### Young's modulus and Debye temperature of crystals that contain zirconium

For each of 13 crystals that contain zirconium, the table shows the Young's modulus and Debye temperature. These figures were computed with MACE-MPA-0, using MACE. Such calculations leave open whether every one of these crystals can be made. Some of them exist only on paper.

```
crystal        structure  Young's modulus (GPa)  elastic Debye temperature (K)
ZrHfTi2N4           Cmme                    335                          603.0
Zr3VN4              Cmmm                    286                          593.4
ZrTi2TaN4           P4mm                    292                          555.2
Zr2AlSi2            Immm                    211                          520.0
ZrHfTiSiO8         I-4m2                    185                          517.5
ZrHf2CrN4           Pmm2                    286                          485.6
Ba2Sc4ZrHfO12         Pm                    168                          469.6
ZrSnPb2O6         P4/mmm                    192                          408.7
Zr6FeS2            P-62m                    144                          358.6
ZrOs           CsCl type                    269                          356.7
ZrTaPb2O6         P4/mmm                    151                          343.9
Zr6AlGaCo            P-6                    120                          324.6
SrZrPd4Si4          P4mm                     89                          281.6
```

At one end of the Young's modulus column stands ZrHfTi2N4 with 335 GPa. At the other end stands SrZrPd4Si4 with 89 GPa. There is a broad trend in the table. A higher Young's modulus tends to go with a higher Debye temperature, though not in every case. Compare ZrOs with ZrHfTiSiO8. With 269 GPa against 185 GPa, ZrOs has the higher Young's modulus. Its Debye temperature, however, is lower, at 356.7 K against 517.5 K.